For 13 crystals of two elements, the density of states near the Fermi level, degree of spin polarisation near the Fermi level and maximum atomic spin moment are given in the following table. The values were obtained from calculations with rSCAN in VASP. Before these calculations, the crystal structures had been relaxed with PBEsol. The mean atomic mass in the table is not a result of the calculations. It follows directly from the formula.

\begin{tabular}{lrrrrr}
\hline
crystal & structure & DOS within 0.2 eV of the Fermi level (states/eV per atom) & degree of spin polarisation (\%) & max. spin moment of an atom (μB) & mean atomic mass (u) \\
\hline
MnSe & NiAs type & 0.5 & 30.15 & 4.10 & 67.0 \\
Mn5Cu3 & I4/mmm & 0.6 & 33.77 & 3.51 & 58.2 \\
CrSb & NiAs type & 0.4 & 51.19 & 3.15 & 86.9 \\
YFe5 & P6/mmm & 0.7 & 38.18 & 2.47 & 61.4 \\
CoRh & P3m1 & 1.2 & 19.48 & 2.02 & 80.9 \\
Co3Pt2 & P-3m1 & 0.9 & 41.27 & 2.01 & 113.4 \\
Co3Ru & R-3m & 1.0 & 30.57 & 1.91 & 69.5 \\
MoO2 & rutile & 0.2 & 99.98 & 1.85 & 42.6 \\
MoO2 & I4\_1/amd & 0.3 & 89.45 & 1.84 & 42.6 \\
CoCu & C2 & 0.6 & 52.50 & 1.83 & 61.2 \\
FeGe & P2\_13 & 0.8 & 51.47 & 1.71 & 64.2 \\
TiCo & CsCl type & 0.6 & 64.62 & 1.24 & 53.4 \\
CoSi & CsCl type & 0.4 & 53.82 & 0.89 & 43.5 \\
\hline
\end{tabular}

Of all crystals in the table, CoRh has the highest density of states near the Fermi level, 1.2 states/eV per atom, while MoO2 (rutile) has the lowest density of states near the Fermi level, 0.2 states/eV per atom. As a rule, crystals with a higher density of states near the Fermi level are seen to have a lower degree of spin polarisation near the Fermi level, although there are exceptions. An exception to this tendency is formed by FeGe and MnSe. The density of states near the Fermi level of FeGe is higher (0.8 states/eV per atom against 0.5 states/eV per atom), yet its degree of spin polarisation near the Fermi level (51.47 %) is higher than that of MnSe (30.15 %).